Calculated Poisson's ratio, elastic constant C12 and Debye temperature are tabulated for 11 crystals that contain tellurium. Calculations were done with PET-OMAD-S in UPET.

\begin{tabular}{lrrr}
\hline
crystal & Poisson's ratio & C12 (GPa) & elastic Debye temperature (K) \\
\hline
Zn5Te2SeS2 (I-4m2) & 0.301 & 29.13 & 270.8 \\
CaTe (rock salt) & 0.246 & 15.30 & 251.5 \\
NaSc2AgTe4 (P4/mmm) & 0.301 & 16.82 & 233.1 \\
NaLiTe (P4/nmm) & 0.245 & 7.78 & 229.6 \\
Zn2CdTeSe2 (P3m1) & 0.328 & 37.77 & 215.2 \\
Mg4TeSe3 (P-43m) & 0.381 & 38.19 & 197.3 \\
ZnGaInTe4 (I-4) & 0.270 & 31.50 & 192.4 \\
In3CuSb2Te2 (P-4m2) & 0.312 & 22.21 & 190.2 \\
GaAgTeSe (P3m1) & 0.407 & 56.59 & 162.3 \\
HgCdTe2 (R3m) & 0.376 & 31.96 & 127.8 \\
HgTe (wurtzite) & 0.379 & 35.64 & 116.0 \\
\hline
\end{tabular}

The Poisson's ratio ranges from 0.245 for NaLiTe to 0.407 for GaAgTeSe. A tendency is seen: as the elastic constant C12 rises, the Poisson's ratio mostly rises with it. Against this trend, the Poisson's ratio of ZnGaInTe4 (0.270) is lower than that of In3CuSb2Te2 (0.312), even though the elastic constant C12 of ZnGaInTe4 (31.50 GPa) is higher than that of In3CuSb2Te2 (22.21 GPa).